The table below lists the formation energy, lattice parameter a and density of 9 crystals of space group P4mm that contain carbon, which we calculate with r2SCAN in VASP. The column for mean atomic mass comes from the formula alone.

| crystal | mean atomic mass (u) | formation energy (eV/atom) | a (Å) | density (g/cm³) |
|---|---|---|---|---|
| Ca2LaPC | 52.4 | -0.62 | 4.62 | 3.397 |
| KIn2SbC | 80.5 | 0.41 | 4.60 | 4.733 |
| KIn2AsC | 71.1 | 0.32 | 4.34 | 4.492 |
| KIn2PC | 62.3 | 0.34 | 4.31 | 4.049 |
| YCd2PC | 71.3 | -0.11 | 4.18 | 5.854 |
| Mg2Co3Ni3C2 | 42.6 | -0.05 | 3.76 | 6.657 |
| Zr2Nb2CN3 | 52.8 | -1.45 | 3.19 | 7.574 |
| Hf3WCN3 | 96.7 | -1.31 | 3.18 | 14.077 |
| Nb2V2CN3 | 42.7 | -1.00 | 3.05 | 7.135 |

As a rule, where the density is higher, the lattice parameter a is smaller. One departure is seen for KIn2SbC, whose density of 4.733 g/cm³ is higher than the 4.049 g/cm³ of KIn2PC, while its lattice parameter a of 4.60 Å is larger than the 4.31 Å of KIn2PC.

The calculations do not establish that each crystal can be made, and a few of them exist only on paper.